We calculated the net spin moment per atom and lattice parameter a of 9 crystals of space group Fd-3m that contain boron with PBE in VASP, and the results are listed below. Unlike the other columns, the mean atomic mass needs no calculation: it comes straight from the formula.

```
crystal    mean atomic mass (u)  net moment per atom (μB)   a (Å)
Ta4Co2B                     122                     0.177  11.755
Ta4Cr2B                     120                     0.001  11.885
Ta3Co2NiB                   104                     0.000  11.408
Nb4Co2B                      71                     0.235  11.810
NbV3In2B                     69                     0.000  12.105
Cr3Ru3B                      67                     0.000  11.162
Nb3Co3B                      67                     0.229  11.459
Mn8Fe4B                      52                     0.762  10.759
V4Co2B                       47                     0.242  10.976
```

The lattice parameter a ranges from 10.759 Å for Mn8Fe4B up to 12.105 Å for NbV3In2B. If you sort the crystals by mean atomic mass, the lattice parameter a generally climbs along with it, if not at every single step. Ta4Co2B goes against this: its mean atomic mass is higher than that of NbV3In2B (122 u against 69 u), yet its lattice parameter a is smaller (11.755 Å against 12.105 Å). Swapping one element for the next heavier one in its group does not change the lattice parameter a consistently, as this series shows: V4Co2B 10.976 Å, Nb4Co2B 11.810 Å, Ta4Co2B 11.755 Å. On average, the lattice parameter a is 11.791 Å for the 3 crystals that contain niobium and 11.324 Å for the rest.